## Table of effective hole masses for crystals that contain vanadium

Effective hole masses of 12 crystals that contain vanadium, from r2SCAN calculations in VASP. Before these calculations, all structures were relaxed with PBEsol. Mean atomic mass comes from the formula alone.

| crystal | mean atomic mass (u) | hole mass (mₑ) |
|---|---|---|
| LiV2BiO7 (C2) | 39.1 | 1.38 |
| YV2BiO8 (I-4) | 44.0 | 1.51 |
| VAlO4 (I4_1/a) | 23.7 | 1.54 |
| VCdBiO6 (P-1) | 52.0 | 1.55 |
| LaV2BiO8 (I-4m2) | 48.1 | 1.58 |
| Li4TaV2BiO12 (R3) | 35.6 | 1.76 |
| VGaO4 (Cmmm) | 30.8 | 1.78 |
| NbVO5 (Pm) | 32.0 | 2.01 |
| Li2NbVO6 (R3) | 25.4 | 2.06 |
| LuVO4 (I4_1/a) | 48.3 | 2.07 |
| NaV4SbO12 (P-1) | 30.0 | 3.82 |
| LuVO4 (I4_1/amd) | 48.3 | 6.86 |

Of all entries, LuVO4 (I4_1/amd) has the largest effective hole mass and LiV2BiO7 the smallest effective hole mass, with 6.86 mₑ and 1.38 mₑ. Between effective hole mass and mean atomic mass there is no clear trend in these data. The effective hole mass of Li2NbVO6 (2.06 mₑ) is close to that of LuVO4 (I4_1/a) (2.07 mₑ), while their mean atomic mass differs clearly, 25.4 u against 48.3 u.